### Effective electron mass, mean nearest-neighbour distance and formation energy for a set of crystals of space group Imm2

Below are the effective electron mass, mean nearest-neighbour distance and formation energy of 10 crystals of space group Imm2. All values come from LDA calculations run in GPAW.

| crystal | electron mass (mₑ) | mean nearest-neighbour distance (Å) | formation energy (eV/atom) |
|---|---|---|---|
| MgZn2Te3 | 0.113 | 2.615 | −0.5327 |
| MgZn2O3 | 0.239 | 1.939 | −2.1066 |
| SiGe2SnO8 | 0.274 | 1.838 | −2.2289 |
| MgZn2Se3 | 0.123 | 2.428 | −0.8481 |
| Pb4Se3S | 0.215 | 2.887 | −0.4018 |
| Al2InSb2As | 0.070 | 2.584 | −0.1841 |
| Li2Bi2Se3S | 0.090 | 2.737 | −0.7315 |
| ZnCdHgS3 | 0.079 | 2.402 | −0.6112 |
| MgSc2ZnAl2O8 | 0.467 | 1.941 | −3.2623 |
| MgZn2S3 | 0.197 | 2.310 | −1.1027 |

The largest effective electron mass in the table belongs to MgSc2ZnAl2O8 (0.467 mₑ), and the smallest to Al2InSb2As (0.070 mₑ). Crystals with a higher formation energy tend to have a smaller effective electron mass, though not in every case.

The trend does not hold for Pb4Se3S and Li2Bi2Se3S. The formation energy is −0.4018 eV/atom for Pb4Se3S and −0.7315 eV/atom for Li2Bi2Se3S, while the effective electron mass is 0.215 mₑ for Pb4Se3S, which is larger than the 0.090 mₑ of Li2Bi2Se3S. On average, the effective electron mass is 0.327 mₑ for the 3 crystals that contain oxygen and 0.127 mₑ for all others.